### Calculated bulk modulus, mean nearest-neighbour distance, Young's modulus and maximum zone-centre phonon frequency without LO shift for crystals that contain platinum

The bulk modulus, mean nearest-neighbour distance, Young's modulus and maximum zone-centre phonon frequency without LO shift of 11 crystals that contain platinum were calculated with EAM, using LAMMPS, and are collected in the table.

\begin{tabular}{lrrrr}
\hline
crystal & bulk modulus (GPa) & mean nearest-neighbour distance (Å) & Young's modulus (GPa) & max. phonon at Γ, no LO shift (cm⁻¹) \\
\hline
Pd5Pt3 (Cmm2) & 255.6 & 2.73 & 175.0 & 217.8 \\
NiPd2Pt (Pmm2) & 220.5 & 2.64 & 161.1 & 229.6 \\
Fe3Ni5Pt8 (Amm2) & 212.8 & 2.59 & 153.4 & 242.4 \\
FeCo5Pt6 (Cmmm) & 231.9 & 2.61 & 177.6 & 243.5 \\
Co2NiPdPt2 (C2/m) & 219.2 & 2.60 & 171.2 & 257.4 \\
Co3Ni2Pt3 (Pmm2) & 209.5 & 2.54 & 157.1 & 267.7 \\
AlCoPt (half-Heusler) & 167.2 & 2.47 & 49.3 & 269.1 \\
Ni3Pt (Cu3Au type) & 211.1 & 2.53 & 189.4 & 286.5 \\
Fe2CoNi3Pt2 (Pmm2) & 181.0 & 2.50 & 144.3 & 288.9 \\
Ni4Pt (C2/m) & 197.3 & 2.47 & 193.2 & 297.4 \\
Fe2Co2NiPt (Amm2) & 199.2 & 2.44 & 180.7 & 324.4 \\
\hline
\end{tabular}

Among the entries, the highest bulk modulus belongs to Pd5Pt3, at 255.6 GPa, and the lowest to AlCoPt, at 167.2 GPa. In most cases, the mean nearest-neighbour distance is larger where the bulk modulus is higher. The tendency does not hold for Fe2Co2NiPt relative to Fe2CoNi3Pt2: with 199.2 GPa against 181.0 GPa, Fe2Co2NiPt has the higher bulk modulus, but its mean nearest-neighbour distance of 2.44 Å is smaller than that of Fe2CoNi3Pt2, 2.50 Å. The 3 crystals that contain palladium have a mean bulk modulus of 231.8 GPa, the others one of 201.2 GPa. Not all of these crystals are necessarily accessible. Calculations of this kind do not decide the question, and some crystals exist only on paper.